**Data brief: volume per atom and elastic constant C11 of crystals that contain thallium**

Each row is one of 11 crystals that contain thallium. The columns give volume per atom and elastic constant C11. Every value was calculated with PBE, using CP2K.

| crystal | structure | volume per atom (Å³) | C11 (GPa) |
|---|---|---|---|
| GaTlAsP | R3m | 26.389 | 96.0 |
| TlBr | rock salt | 39.155 | 33.9 |
| Tl3I2Br | P-6m2 | 43.310 | 17.0 |
| CsTlBrCl | P4mm | 44.167 | 20.2 |
| Ti3TlN | Pm-3m | 15.008 | 184.4 |
| KTlCl2 | P-3m1 | 33.770 | 23.5 |
| TlCl | rock salt | 35.017 | 36.5 |
| MgTlH3 | cubic perovskite | 13.476 | 64.3 |
| TlPbI3 | cubic perovskite | 51.894 | 37.1 |
| YTl | CsCl type | 27.495 | 66.0 |
| AlTlSeS | P4/mmm | 23.256 | 88.7 |

- Sorting by elastic constant C11 roughly reverses the order by volume per atom. The crystals with a higher elastic constant C11 mostly show a smaller volume per atom.
- Not every pair fits. For GaTlAsP, the elastic constant C11 is 96.0 GPa, higher than the 64.3 GPa of MgTlH3. Its volume per atom of 26.389 Å³ is larger than the 13.476 Å³ of MgTlH3.
- Mean volume per atom: 42.211 Å³ for the 3 crystals that contain bromine, 28.288 Å³ for all others.
- By elastic constant C11, TlCl and TlPbI3 are almost equal, at 36.5 GPa and 37.1 GPa. By volume per atom, they are not, at 35.017 Å³ and 51.894 Å³.
- TlPbI3 has the largest volume per atom in the table: 51.894 Å³. MgTlH3 has the smallest: 13.476 Å³.